This table collects calculated distance to the site's neighbours and substitution energy for 14 point defects in crystals that contain selenium. All values come from r2SCAN+rVV10 calculations carried out in the unnamed code.

| crystal | crystal structure | defect | mean distance to neighbours (Å) | substitution energy (eV) |
|---|---|---|---|---|
| WMo2Te4Se2 | P3m1 | S-doped, cell of 63 atoms | 2.398 | -1.198 |
| CuBSe2 | I-42d | S-doped, cell of 32 atoms | 1.954 | -0.580 |
| Cu2ZnSnSe4 | I-42m | O-doped, cell of 32 atoms | 2.070 | -0.541 |
| Pb6Te2Se3S | P3m1 | Li-doped, cell of 36 atoms | 2.974 | -0.348 |
| Ge2Sb4Te7Se | Cm | Sn-doped, cell of 28 atoms | 3.072 | -0.339 |
| GeSb2Te2Se2 | – | As-doped, sheet, cell of 28 atoms | 2.729 | 0.510 |
| Bi3SbTe5Se | Cm | Hg-doped, cell of 40 atoms | 3.328 | 0.525 |
| GeSe2 | I-42d | Sn-doped, cell of 48 atoms | 2.801 | 1.121 |
| HfCu2Se3 | C2/m | I-doped, cell of 24 atoms | 2.937 | 1.646 |
| GaCuSe2 | I-42d | As-doped, cell of 32 atoms | 2.595 | 2.544 |
| ZnCd3SeS3 | Pmm2 | As-doped, cell of 32 atoms | 2.526 | 2.669 |
| W2SeS3 | P3m1 | Fe-doped, +1% biaxial strain in the (0001) plane, cell of 24 atoms | 2.382 | 3.014 |
| InSe | R3m | Fe-doped, cell of 28 atoms | 2.824 | 4.164 |
| ZnSe | wurtzite | C-doped, cell of 36 atoms | 1.998 | 5.980 |

At one end of the range stands Hg-doped Bi3SbTe5Se, with a distance to the site's neighbours of 3.328 Å. At the other stands S-doped CuBSe2, with 1.954 Å. Across the table, the substitution energy does not follow the distance to the site's neighbours in any evident way. With a distance to the site's neighbours of 2.801 Å, Sn-doped GeSe2 nearly matches Fe-doped InSe (2.824 Å). Its substitution energy of 1.121 eV, however, is clearly different from the 4.164 eV of Fe-doped InSe. Only neutral defects are treated, and the energies refer to atoms exchanged with the pure elements.